Calculations with PBE in the unnamed code yield the gap between filled and empty levels, substitution energy, distance to the site's neighbours and change in volume per atom of the 9 nitrogen-doped crystals that contain oxygen in the table.

| crystal | crystal structure | defect | gap between filled and empty levels (eV) | substitution energy (eV) | mean distance to neighbours (Å) | change in volume (%) |
|---|---|---|---|---|---|---|
| Ba2TiSnO6 | Pmm2 | N-doped, cell of 40 atoms | 0.432 | 5.16 | 1.92 | 0.14 |
| Ba2ZnMoO6 | Fm-3m | N-doped, cell of 40 atoms | 0.000 | 4.87 | 1.93 | 0.43 |
| Lu2TaNbO8 | P2 | N-doped, cell of 24 atoms | 0.705 | 5.20 | 2.00 | 0.04 |
| YTaO4 | P2_1 | N-doped, cell of 24 atoms | 0.806 | 5.05 | 2.08 | 1.10 |
| Ti3O | P-31c | N-doped, cell of 48 atoms | 0.000 | 1.72 | 2.09 | 0.05 |
| MgZn3O4 | R-3m | N-doped, cell of 32 atoms | 0.000 | 4.43 | 2.13 | −0.02 |
| ZrHfTi2O8 | Pmm2 | N-doped, cell of 24 atoms | 0.255 | 5.63 | 2.15 | 0.97 |
| SnSO | P2_13 | N-doped, cell of 48 atoms | 0.000 | 4.06 | 2.17 | 0.10 |
| Sc2O3 | C2/m | N-doped, cell of 30 atoms | 0.665 | 5.44 | 2.25 | 0.70 |

On the whole, the substitution energy rises with the gap between filled and empty levels, though not in every case. The tendency does not hold for N-doped YTaO4 and N-doped ZrHfTi2O8: the gap between filled and empty levels of N-doped YTaO4 is larger (0.806 eV against 0.255 eV), but its substitution energy, 5.05 eV, is lower than that of N-doped ZrHfTi2O8, 5.63 eV.

Defect energies are given for neutral defects, with atoms exchanged with the pure elements.